The table below lists the effective electron mass, band gap and volume per atom of 7 crystals that contain zirconium, calculated with PBEsol+U in SIESTA 5.4.2. No calculation is involved in the mean atomic mass, which is obtained from the formula of each crystal.

| crystal | electron mass (mₑ) | band gap (eV) | volume per atom (Å³) | mean atomic mass (u) |
|---|---|---|---|---|
| ZrHfO4 (I-4m2) | 0.62 | 3.9 | 14.1 | 56 |
| ZrHf2TiO8 (C222) | 0.84 | 3.2 | 13.4 | 52 |
| Sr2ZrTiO6 (P4/mcc) | 0.77 | 2.9 | 12.9 | 41 |
| ZrGeO4 (I-4m2) | 0.62 | 2.7 | 12.7 | 38 |
| BaSrZrTiO6 (F-43m) | 0.57 | 2.5 | 13.4 | 46 |
| Zr2HfTiS8 (P-4m2) | 0.56 | 0.6 | 19.5 | 55 |
| Zr2HfTiSe8 (P-4m2) | 0.50 | 0.3 | 23.0 | 87 |

Crystals with a larger effective electron mass generally have a larger band gap as well. Against this tendency, the band gap of Sr2ZrTiO6 is smaller than that of ZrHfO4, 2.9 eV as opposed to 3.9 eV, even though Sr2ZrTiO6 has the larger effective electron mass of the two (0.77 mₑ as opposed to 0.62 mₑ).